**Survey of bulk modulus, mean nearest-neighbour distance and Young's modulus across crystals of space group Cm**

Listed below are 10 crystals of space group Cm together with their bulk modulus, mean nearest-neighbour distance and Young's modulus, each obtained from a PET-MAD-S 1.6+D3(BJ) calculation in UPET.

| crystal | bulk modulus (GPa) | mean nearest-neighbour distance (Å) | Young's modulus (GPa) |
|---|---|---|---|
| Al5InAs2P4 | 76 | 2.3926 | 105.79 |
| Al6SbAsP4 | 73 | 2.3918 | 105.77 |
| Al2Ga2InN5 | 190 | 1.9173 | 266.81 |
| Bi2Sb2Te5Se | 29 | 2.9670 | 40.29 |
| SbP5 | 28 | 2.2760 | 51.53 |
| AlGa2In3N6 | 169 | 1.9885 | 204.09 |
| GaInSb2 | 46 | 2.6963 | 61.98 |
| Ga2InSb3 | 47 | 2.6690 | 67.08 |
| Ga3In3Te2Se4 | 28 | 2.5499 | 40.92 |
| Zn2BeHg3Te6 | 46 | 2.6187 | 47.19 |

- As a rule, though not without exceptions, the crystals with a higher Young's modulus are those with a smaller mean nearest-neighbour distance.
- GaInSb2 and Ga3In3Te2Se4 illustrate an exception: the Young's modulus of GaInSb2 (61.98 GPa) is higher than that of Ga3In3Te2Se4 (40.92 GPa), but the mean nearest-neighbour distance of GaInSb2 (2.6963 Å) is larger than that of Ga3In3Te2Se4 (2.5499 Å).
- In the same way, although the Young's modulus of Al5InAs2P4 (105.79 GPa) is higher than that of SbP5 (51.53 GPa), the mean nearest-neighbour distance of Al5InAs2P4 (2.3926 Å) is larger than that of SbP5 (2.2760 Å).

It should be borne in mind that some of these crystals exist only on paper, as calculations such as these cannot establish whether each can be made.